With r2SCAN in VASP 6.6.1, we calculate the surface energy, ionisation energy, mean nearest-neighbour distance and electron affinity of 7 films that contain tellurium and list them below.

| crystal | crystal structure | film | surface energy (J/m²) | ionisation energy (eV) | mean nearest-neighbour distance (Å) | electron affinity (eV) |
|---|---|---|---|---|---|---|
| MgCdTe2(11-20) | P3m1 | 4.6 Å | 0.27 | 6.07 | 2.74 | 3.01 |
| Mg5Te3Se2(100) | C2/m | 4.6 Å | 0.31 | 5.58 | 2.71 | 3.56 |
| Cd5TeSe2S2(100) | I-4m2 | 4.3 Å | 0.31 | 5.58 | 2.55 | 3.70 |
| InTlTe2(101) | I4/mcm | 10.9 Å | 0.36 | 5.07 | 2.91 | 3.94 |
| MgPbTeSe(11-20) | R3m | 6.4 Å | 0.50 | 4.79 | 2.73 | 3.79 |
| TiRuTe(110) | half-Heusler | 6.4 Å | 1.40 | 4.04 | 2.54 | 3.80 |
| KNaTe(001) | Pnma | 13.9 Å | 0.32 | 3.63 | 3.19 | 1.25 |

The ionisation energy ranges from 3.63 eV for KNaTe(001) to 6.07 eV for MgCdTe2(11-20). The surface energy and the ionisation energy mostly move in opposite directions in this table.

The tendency fails for MgPbTeSe(11-20) against KNaTe(001): the surface energy of MgPbTeSe(11-20) is higher (0.50 J/m² versus 0.32 J/m²), and still its ionisation energy is higher (4.79 eV versus 3.63 eV). The mean ionisation energy comes to 5.48 eV for the 3 crystals that contain magnesium, against 4.58 eV for the rest.